On the estimated Vickers hardness, bulk modulus and Poisson's ratio of crystals that contain silicon

The table lists the estimated Vickers hardness, bulk modulus and Poisson's ratio of 9 crystals that contain silicon, calculated with PET-MAD-S 1.6 in UPET.

| crystal | estimated Vickers hardness (GPa) | bulk modulus (GPa) | Poisson's ratio |
|---|---|---|---|
| SiSn5 (P-3m1) | 3 | 43.8 | 0.287 |
| Si4Ge7Sn3 (R3m) | 5 | 64.0 | 0.267 |
| SiGe5 (P-3m1) | 6 | 67.1 | 0.253 |
| Si4GeSn (C222) | 7 | 74.6 | 0.254 |
| Si9Ge (Cm) | 8 | 85.6 | 0.238 |
| Si2Ge2SnC (P3m1) | 8 | 86.5 | 0.239 |
| SiSnC2 (I-42d) | 20 | 177.0 | 0.201 |
| SiGe4SnN8 (I-4) | 15 | 203.3 | 0.289 |
| SiC (wurtzite) | 26 | 206.0 | 0.174 |

Where the bulk modulus was higher, the estimated Vickers hardness was usually higher too. A counterexample was SiGe4SnN8 compared with SiSnC2. Its bulk modulus of 203.3 GPa exceeded the 177.0 GPa of SiSnC2, but its estimated Vickers hardness of 15 GPa was lower than the 20 GPa of SiSnC2. A close match in bulk modulus between SiGe4SnN8 and SiC, 203.3 GPa and 206.0 GPa, did not carry over to the estimated Vickers hardness, which was 15 GPa and 26 GPa. SiC had the highest bulk modulus, 206.0 GPa, and SiSn5 the lowest, 43.8 GPa. For the crystals that contain carbon, 3 in all, the mean bulk modulus came to 156.5 GPa. The others averaged 89.7 GPa.